### Crystals of space group P4mm that contain oxygen: density of states near the Fermi level, formation energy and lattice parameter a

For 17 crystals of space group P4mm that contain oxygen, we calculated the density of states near the Fermi level, formation energy and lattice parameter a with rev-vdW-DF2 as implemented in VASP.

```
crystal	DOS within 0.2 eV of the Fermi level (states/eV per atom)	formation energy (eV/atom)	a (Å)
CdCuPb2O4	0.252	-0.973	3.9707
MgCdCu2O4	0.287	-1.100	3.9263
MgZn2CdO4	0.063	-1.400	3.9251
Mg2ZnCdO4	0.037	-1.703	3.9213
CoIrBi2O6	0.556	-0.975	3.9075
V2TeI2O	0.910	-1.011	3.8702
CoIrAs2O6	0.509	-0.629	3.8639
MgCu3O4	0.348	-1.051	3.8601
ZnCu2SnO4	0.303	-0.916	3.8565
CdCu2SnO4	0.298	-0.786	3.8383
Fe2SeI2O	0.926	-0.542	3.8204
SnPbBr2O2	0.512	-1.163	3.8115
Cu2GeSnO4	0.295	-0.936	3.7815
Sc2CoIrO6	0.372	-1.780	3.7385
Cr2SnPbO6	0.397	-1.715	3.7338
GeSnI2O2	0.379	-1.007	3.7292
CdCuGe2O4	0.254	-0.880	3.1740
```

The density of states near the Fermi level does not follow the formation energy in any clear way here. V2TeI2O and GeSnI2O2 have nearly the same formation energy, -1.011 eV/atom and -1.007 eV/atom, but their density of states near the Fermi level differs clearly, 0.910 states/eV per atom against 0.379 states/eV per atom.